Using FLEUR MaX-R8.1 with revPBE, we computed the densities of states near the Fermi level for a set of 12 crystals that contain niobium, listed in the table that follows. Before these calculations, all structures had been relaxed with PBE. One column, the mean atomic mass, is simply worked out from the formula rather than calculated.

| crystal | mean atomic mass (u) | DOS within 0.2 eV of the Fermi level (states/eV per atom) |
|---|---|---|
| TaNb2N3 (P-3m1) | 68 | 0.5 |
| HfTi3NbN5 (R3m) | 49 | 0.4 |
| NbO2 (P4_2/mnm) | 42 | 0.5 |
| HfNbO4 (P-4m2) | 56 | 0.7 |
| NbN (WC type) | 53 | 0.1 |
| ScNbTe3 (R-3) | 104 | 0.6 |
| TiNbSi2Ge2 (C2) | 57 | 0.3 |
| Nb2V3C5 (I4/mmm) | 40 | 0.5 |
| NbC (P6_3/mmc) | 52 | 0.5 |
| ScNbTe2 (P-3m1) | 98 | 0.5 |
| Nb3V3Mn2 (R3m) | 68 | 1.1 |
| TaNbAsP (Imm2) | 95 | 0.2 |

We see no clear connection between the density of states near the Fermi level and the mean atomic mass across these crystals. The density of states near the Fermi level spans from 0.1 states/eV per atom for NbN up to 1.1 states/eV per atom for Nb3V3Mn2.